Band gaps across a set of crystals that contain zinc

The following table summarises calculated band gaps for 12 crystals that contain zinc, obtained with HSE06 in the unnamed plane-wave code. All structures entering these calculations had previously been relaxed with r2SCAN. The column for the mean atomic mass requires no calculation, as its values are determined by the chemical formula alone.

```
crystal        structure  band gap (eV)  mean atomic mass (u)
Zr6ZnSb2           P-62m           0.00                 95.14
ZnCuAgSnSe4          I-4           0.53                 83.92
ZnSe         zinc blende           2.42                 72.18
ZnGeAs2            I-42d           1.04                 71.96
CdZnS2              P3m1           2.36                 60.48
ZnCdO2              P3m1           0.95                 52.45
ZnGeP2             I-42d           1.91                 49.99
Mg3Zn3Se2S4         P3m1           2.87                 46.27
Mg2Zn3CdO6            Cm           2.46                 37.76
ZnGa2SiN4          I-42m           3.94                 36.12
TiZnN2              P3m1           2.15                 35.32
TiZnF6               R-3           6.54                 28.40
```

At 6.54 eV, the band gap of TiZnF6 is largest among these crystals, and at 0.00 eV, that of Zr6ZnSb2 is smallest. On the whole, the mean atomic mass runs against the band gap, with crystals of larger band gap mostly showing a lower mean atomic mass. A counterexample is provided by ZnSe, whose band gap of 2.42 eV is larger than the 0.95 eV of ZnCdO2, while its mean atomic mass of 72.18 u is higher than that of ZnCdO2, which is 52.45 u. The band gap is nearly identical for ZnSe and Mg2Zn3CdO6, at 2.42 eV and 2.46 eV, but their mean atomic mass differs markedly, being 72.18 u and 37.76 u respectively.